Results for crystals of space group P6_3/mmc, density and mean nearest-neighbour distance

Below you'll find density and mean nearest-neighbour distance of 19 crystals of space group P6_3/mmc, as calculated with LDA in GPAW. Keep in mind that the mean atomic mass is simply worked out from the formula.

| crystal | density (g/cm³) | mean nearest-neighbour distance (Å) | mean atomic mass (u) |
|---|---|---|---|
| AlW3C2 | 13.8 | 2.21 | 100 |
| Cu3P | 7.7 | 2.28 | 55 |
| LuTaN2 | 14.4 | 2.22 | 96 |
| InCuO2 | 6.6 | 1.90 | 53 |
| SnC | 5.6 | 2.04 | 65 |
| HgSe | 8.6 | 2.62 | 140 |
| ScTaN2 | 10.3 | 2.17 | 63 |
| ZrBeSi | 5.1 | 2.34 | 43 |
| GaBiO3 | 8.2 | 2.02 | 65 |
| TiGe | 5.0 | 2.48 | 60 |
| InSe | 5.8 | 2.62 | 97 |
| AlInO3 | 5.9 | 1.92 | 38 |
| YNiO3 | 5.7 | 1.92 | 39 |
| SrAuSb | 8.5 | 2.93 | 135 |
| YMnO3 | 5.4 | 1.95 | 38 |
| BN | 2.4 | 1.44 | 12 |
| InS | 4.9 | 2.49 | 73 |
| TaTe2 | 9.6 | 2.76 | 145 |
| Pt | 22.0 | 2.73 | 195 |

Of all entries, Pt shows the highest density, 22.0 g/cm³, and BN the lowest, 2.4 g/cm³. In general, a higher density comes with a higher mean atomic mass in this table.

AlInO3 goes against this: its density is higher than that of InS (5.9 g/cm³ against 4.9 g/cm³), yet its mean atomic mass is lower, 38 u against 73 u. It may look odd that InS is less dense than AlInO3 when its atoms are heavier. The explanation is the room they take up, 24.86 Å³ per atom against 10.63 Å³, and density is the mass divided by exactly that volume.